Table of crystals of space group Pm-3m with shear modulus, lattice parameter a and formation energy

The table lists shear modulus, lattice parameter a and formation energy for 8 crystals of space group Pm-3m. I calculated all values with r2SCAN+rVV10 in the unnamed code.

| crystal | shear modulus (GPa) | a (Å) | formation energy (eV/atom) |
|---|---|---|---|
| Ti4CN3 | 222.25 | 4.246 | -1.8173 |
| Ti4C3N | 212.40 | 4.294 | -1.3400 |
| Mg3ZnO4 | 121.35 | 4.213 | -2.6679 |
| Yb3SnO | 55.57 | 4.729 | -1.8375 |
| Mg3SnO | 54.61 | 4.334 | -1.1719 |
| Ca3SnO | 52.98 | 4.798 | -1.8476 |
| Sn3PbTe4 | 30.48 | 6.373 | -0.3280 |
| SnPb3Te4 | 28.11 | 6.454 | -0.4351 |

The shear modulus is highest for Ti4CN3, with 222.25 GPa, and lowest for SnPb3Te4, with 28.11 GPa. A higher shear modulus tends to go with a smaller lattice parameter a, though not in every case. Ti4CN3 and Mg3ZnO4 go against this. Ti4CN3 has the higher shear modulus (222.25 GPa against 121.35 GPa), yet its lattice parameter a is larger: 4.246 Å against 4.213 Å. Mean shear modulus: 44.35 GPa for the 5 crystals that contain tin, 185.33 GPa for the rest.